Single layers: mean nearest-neighbour distance and energy above the bulk

Using VASP 6.6.1, the mean nearest-neighbour distance and energy above the bulk were calculated at the PBE+D3(BJ) level for 9 single layers, and the values are summarised in the following table.

| crystal | mean nearest-neighbour distance (Å) | energy above the bulk (J/m²) |
|---|---|---|
| WO2 | 2.05 | 0.471 |
| NbBrN | 2.28 | 0.530 |
| As2Se2S | 2.44 | 0.472 |
| CdHgPCl | 2.55 | 0.244 |
| RhAsI | 2.55 | 0.808 |
| ZrCl | 2.63 | 0.326 |
| Ta4SeS | 2.66 | 1.122 |
| HgSnSe3 | 2.72 | 0.408 |
| Bi3AsSe6 | 2.78 | 0.393 |

Ta4SeS shows the highest energy above the bulk (1.122 J/m²) and CdHgPCl the lowest (0.244 J/m²). For the crystals in the table, the energy above the bulk and the mean nearest-neighbour distance appear to be unrelated.